Using VASP with PBEsol, the longitudinal speed of sound, density, transverse speed of sound and Young's modulus were calculated for each of 7 crystals of space group C2/m, and the table records the results.

\begin{tabular}{lrrrr}
\hline
crystal & longitudinal speed of sound (km/s) & density (g/cm³) & transverse speed of sound (km/s) & Young's modulus (GPa) \\
\hline
K4AgAuP2 & 3.3 & 3.989 & 1.777 & 32.41 \\
Na3Li3Br2Cl4 & 4.3 & 2.643 & 2.483 & 40.83 \\
Cs2KLa3S6 & 4.1 & 4.125 & 2.290 & 55.10 \\
NaLi2Y3S6 & 5.3 & 3.348 & 3.095 & 79.40 \\
ScInCu2O4 & 5.9 & 5.521 & 2.650 & 106.43 \\
AgAuPt2 & 4.0 & 18.313 & 1.817 & 165.73 \\
ScAl5N6 & 11.1 & 4.142 & 6.850 & 462.79 \\
\hline
\end{tabular}

The highest density in the table belonged to AgAuPt2, at 18.313 g/cm³, while Na3Li3Br2Cl4 had the lowest density, at 2.643 g/cm³. When the crystals were compared by Young's modulus and by density, a higher Young's modulus was mostly matched by a higher density. This did not hold for Na3Li3Br2Cl4 and K4AgAuP2. Although the Young's modulus was higher for Na3Li3Br2Cl4 (40.83 GPa) than for K4AgAuP2 (32.41 GPa), the density of Na3Li3Br2Cl4 (2.643 g/cm³) was lower than that of K4AgAuP2 (3.989 g/cm³).

Whether all of these crystals can actually be made was not settled by the calculations, and some of them exist only on paper.